Here the calculated minimum direct gaps are shown for 13 crystals of two elements. The values come from DD-r2SCANH calculations carried out in VASP. Before these calculations, the structures had been relaxed with a different method, r2SCAN. No calculation is involved in the mean atomic mass, which is obtained from the formula.

| crystal | mean atomic mass (u) | minimum direct gap (eV) |
|---|---|---|
| Se2C (C222_1) | 56.65 | 1.561 |
| CdTe (zinc blende) | 120.00 | 1.640 |
| ZnTe (zinc blende) | 96.49 | 2.496 |
| ZnSe (zinc blende) | 72.18 | 2.676 |
| ZnSe (wurtzite) | 72.18 | 2.759 |
| GaP (zinc blende) | 50.35 | 2.876 |
| Ga2Se3 (I4_1md) | 75.27 | 3.306 |
| GaN (wurtzite) | 41.87 | 3.540 |
| BAs (zinc blende) | 42.87 | 3.993 |
| MgSe (rock salt) | 51.64 | 4.329 |
| BeSe (zinc blende) | 43.99 | 6.071 |
| Si3N4 (P6_3/m) | 20.04 | 7.218 |
| CaF2 (fluorite) | 26.02 | 13.033 |

- As a general tendency, the minimum direct gap and the mean atomic mass move in opposite directions: crystals whose minimum direct gap is larger usually have a lower mean atomic mass.
- Se2C and Ga2Se3 are one counterexample. The minimum direct gap of Ga2Se3 (3.306 eV) is larger than that of Se2C (1.561 eV), but the mean atomic mass of Ga2Se3 (75.27 u) is higher than that of Se2C (56.65 u).
- The comparison of MgSe with GaN gives a further exception. Although MgSe reaches a larger minimum direct gap of 4.329 eV, compared with 3.540 eV for GaN, its mean atomic mass (51.64 u) is higher than that of GaN (41.87 u).
- Looking at the minimum direct gap column, CaF2 comes out on top with 13.033 eV and Se2C at the bottom with 1.561 eV.